## Calculated transverse speed of sound, Young's modulus and band gap of crystals that contain yttrium

This page gives calculated transverse speed of sound, Young's modulus and band gap for 10 crystals that contain yttrium. The calculations were done in VASP at the r2SCAN level. The mean atomic mass column is taken from the formula rather than from the calculations.

| crystal | transverse speed of sound (km/s) | Young's modulus (GPa) | mean atomic mass (u) | band gap (eV) |
|---|---|---|---|---|
| Y3TlC (Pm-3m) | 3.227 | 165 | 97 | 0.0 |
| Y2InCu (P4/mmm) | 2.394 | 90 | 89 | 0.0 |
| YNiSb (half-Heusler) | 2.939 | 151 | 90 | 0.4 |
| Y3InN4 (R-3m) | 4.024 | 260 | 55 | 1.3 |
| YScO3 (P6_3/mmc) | 4.114 | 196 | 36 | 3.7 |
| YPd3 (Cu3Au type) | 2.456 | 156 | 102 | 0.0 |
| YScO3 (Pmn2_1) | 3.576 | 175 | 36 | 2.7 |
| YSb (rock salt) | 2.611 | 99 | 105 | 0.0 |
| YPdSb (half-Heusler) | 2.536 | 123 | 106 | 0.3 |
| YRh3B (Pm-3m) | 3.167 | 241 | 82 | 0.0 |

On the whole, the transverse speed of sound and the band gap go up together: a higher transverse speed of sound tends to come with a larger band gap. Y3TlC and YPdSb do not follow this. The transverse speed of sound of Y3TlC is higher (3.227 km/s versus 2.536 km/s), but its band gap of 0.0 eV is smaller than the 0.3 eV of YPdSb.